This screening covered 8 crystals of space group P-4m2. Their mean nearest-neighbour distance, formation energy, maximum zone-centre phonon frequency without LO shift and density were computed with PET-MAD-S 1.6 in UPET 0.3.1 and are collected in the table.

| crystal | mean nearest-neighbour distance (Å) | formation energy (eV/atom) | max. phonon at Γ, no LO shift (cm⁻¹) | density (g/cm³) |
|---|---|---|---|---|
| GaAlN2 | 1.91 | -1.1567 | 697 | 4.75 |
| Ca3Hf3Cd2C2 | 2.50 | -0.1465 | 604 | 7.19 |
| Ca3Zr3Sn2C2 | 2.52 | -0.4988 | 602 | 5.15 |
| LuNbN2F2 | 2.07 | -2.4333 | 597 | 7.78 |
| CsYCdN2 | 2.51 | -0.4941 | 409 | 4.82 |
| TaW7 | 2.61 | 0.0688 | 248 | 18.56 |
| GaInSb2 | 2.72 | -0.2184 | 203 | 5.57 |
| Ca2Sn3Pb3 | 3.40 | -0.3669 | 162 | 7.75 |

The maximum zone-centre phonon frequency without LO shift ranges from 162 cm⁻¹ for Ca2Sn3Pb3 to 697 cm⁻¹ for GaAlN2. There is a general trend for the mean nearest-neighbour distance to fall as the maximum zone-centre phonon frequency without LO shift rises, although it does not hold for every crystal. The trend has exceptions. Ca3Hf3Cd2C2 has a higher maximum zone-centre phonon frequency without LO shift than LuNbN2F2 (604 cm⁻¹ against 597 cm⁻¹), yet its mean nearest-neighbour distance, 2.50 Å, is larger than that of LuNbN2F2, 2.07 Å. If we split the table into crystals that contain nitrogen and those that do not, the 3 in the first group have a mean maximum zone-centre phonon frequency without LO shift of 568 cm⁻¹ and the rest a mean of 364 cm⁻¹.